### Chlorine-doped crystals that contain sulfur: substitution energy and distance to the site's neighbours

The table lists 9 chlorine-doped crystals that contain sulfur with their substitution energy and distance to the site's neighbours. I calculated all values with r2SCAN in the unnamed plane-wave code.

| crystal | crystal structure | defect | substitution energy (eV) | mean distance to neighbours (Å) |
|---|---|---|---|---|
| CdAg2SiS4 | Pmn2_1 | Cl-doped, cell of 32 atoms | 1.288 | 2.13 |
| PdS | P4_2/m | Cl-doped, cell of 32 atoms | 0.377 | 2.44 |
| Mo6SnS8 | R-3 | Cl-doped, cell of 30 atoms | -0.451 | 2.47 |
| TiS | WC type | Cl-doped, cell of 54 atoms | 1.373 | 2.52 |
| Ti4TeSe3S4 | – | Cl-doped, sheet, cell of 36 atoms | -0.868 | 2.58 |
| TiTeS | – | Cl-doped, sheet, cell of 36 atoms | -0.105 | 2.59 |
| Ta3NbS8 | – | Cl-doped, sheet, cell of 36 atoms | -0.739 | 2.60 |
| Cd5Te2SeS2 | R3m | Cl-doped, cell of 30 atoms | 0.492 | 2.86 |
| La4Se3S | Pm-3m | Cl-doped, cell of 32 atoms | 1.027 | 3.18 |

Across this table, knowing the distance to the site's neighbours says little about the substitution energy. The largest distance to the site's neighbours in the table belongs to Cl-doped La4Se3S, at 3.18 Å, and the smallest to Cl-doped CdAg2SiS4, at 2.13 Å.

Defect energies are for neutral defects, with atoms exchanged with the pure elements.